### Density and Fermi velocity of crystals of three elements

The table below lists the density and Fermi velocity of 15 crystals of three elements, as calculated with PBEsol in VASP 6.6.1.

```
crystal,structure,density (g/cm³),mean Fermi velocity (×10⁵ m/s)
AlAgGe,half-Heusler,6.03,8.3
Au2PtSn,Heusler,16.59,7.7
Zn2SbI,P-6m2,6.45,7.0
Ni2AuSn,Heusler,12.64,6.7
ZnSnSe2,R-3m,6.41,6.2
TaRuN2,P3m1,10.52,5.5
Ta2MnFe,P4/mmm,14.18,3.7
Ca2InSb,Amm2,4.49,3.6
AlW2C,R-3m,12.90,3.6
Ni2AsBr,P-6m2,7.18,3.3
TaCrN2,Cm,9.88,3.3
CoNiCu2,P3m1,9.38,3.2
TiInRh2,Heusler,10.01,2.5
LaPdSn,half-Heusler,7.78,2.0
EuGeP2,P3m1,4.52,1.4
```

The Fermi velocity ranges from 1.4 ×10⁵ m/s for EuGeP2 to 8.3 ×10⁵ m/s for AlAgGe. For this set, the density and the Fermi velocity appear to be unrelated.